Calculated outward shift of the neighbours and maximum shift of a host atom for point defects in crystals that contain hafnium

We calculated outward shift of the neighbours and maximum shift of a host atom for 9 point defects in crystals that contain hafnium. The runs used PET-OMAD-S in UPET. Results are in the table.

| crystal | crystal structure | defect | mean outward shift of neighbours (Å) | max. shift of a host atom (Å) |
|---|---|---|---|---|
| Hf2SnS6 | – | S vacancy (next to 3 Hf), sheet, cell of 26 atoms | 0.335 | 0.41 |
| Zr2Hf2MoC5 | R-3m | Hf vacancy, cell of 29 atoms | 0.070 | 0.19 |
| HfNbCN | R3m | Hf vacancy, cell of 27 atoms | 0.063 | 0.13 |
| Hf2Al3Au | R-3m | Hf-on-Al antisite, cell of 24 atoms | 0.061 | 0.11 |
| LiHf2InRh4 | R-3m | Hf-on-Li antisite, cell of 32 atoms | -0.012 | 0.08 |
| HfTa3C4 | R-3m | Hf vacancy, cell of 31 atoms | 0.033 | 0.07 |
| HfIr3 | Cu3Au type | Ir-on-Hf antisite, cell of 32 atoms | -0.062 | 0.06 |
| ZrHfTiSe6 | – | Se-on-Hf antisite, sheet, cell of 36 atoms | -0.039 | 0.06 |
| Hf2S | P6_3/mmc | Hf vacancy, cell of 23 atoms | 0.010 | 0.04 |

The S vacancy in Hf2SnS6 has the largest outward shift of the neighbours in the table, at 0.335 Å. The Ir-on-Hf antisite in HfIr3 has the smallest, at -0.062 Å. In most cases, a larger maximum shift of a host atom goes with a larger outward shift of the neighbours. The Ir-on-Hf antisite in HfIr3 and the Hf vacancy in Hf2S do not fit. With 0.06 Å against 0.04 Å, the Ir-on-Hf antisite in HfIr3 has the larger maximum shift of a host atom. Its outward shift of the neighbours, -0.062 Å, is nonetheless smaller than that of the Hf vacancy in Hf2S, 0.010 Å.